Calculated values of formation energy and density for crystals of two elements

I ran MACE-MPA-0 calculations in MACE for 11 crystals of two elements, and the table gives the formation energy and density that came out of them. The mean atomic mass is given by the formula and does not depend on the calculations.

```
crystal           formation energy (eV/atom)  mean atomic mass (u)  density (g/cm³)
TiO2 (I4_1/amd)                       −3.209                    27              3.7
VC (rock salt)                        −0.450                    31              5.8
CoGe (Pnma)                           −0.229                    66              8.2
NaIn (CsCl type)                      −0.078                    69              4.1
Co2Rh (C2/m)                           0.067                    74              9.9
Cu4Pt (Immm)                          −0.082                    90             11.6
Cr3Te4 (C2/m)                         −0.212                    95              6.3
TaMo3 (Pm-3n)                          0.074                   117             11.8
NiPt (Imm2)                           −0.068                   127             15.6
Sn4Pb (I-4m2)                          0.075                   136              6.1
ZrAu (P4/nmm)                         −0.509                   144             12.1
```

The density ranges from 3.7 g/cm³ for TiO2 to 15.6 g/cm³ for NiPt. As a tendency, the mean atomic mass and the density rise together in this table. Sn4Pb and Cu4Pt go against this: with 136 u against 90 u, Sn4Pb has the higher mean atomic mass, while its density (6.1 g/cm³) is lower than that of Cu4Pt (11.6 g/cm³). I find Sn4Pb less dense than Cu4Pt even though its atoms are heavier. Each atom occupies 37.14 Å³, against 12.82 Å³ in Cu4Pt, and this outweighs the extra mass. The same kind of exception occurs with Cr3Te4 and Co2Rh. Although Cr3Te4 has a higher mean atomic mass (95 u, versus 74 u for Co2Rh), its density is lower, namely 6.3 g/cm³ versus 9.9 g/cm³. Cr3Te4 is the less dense of the two although its atoms are heavier. The reason is that they take up more room, 24.94 Å³ per atom against 12.33 Å³ for Co2Rh.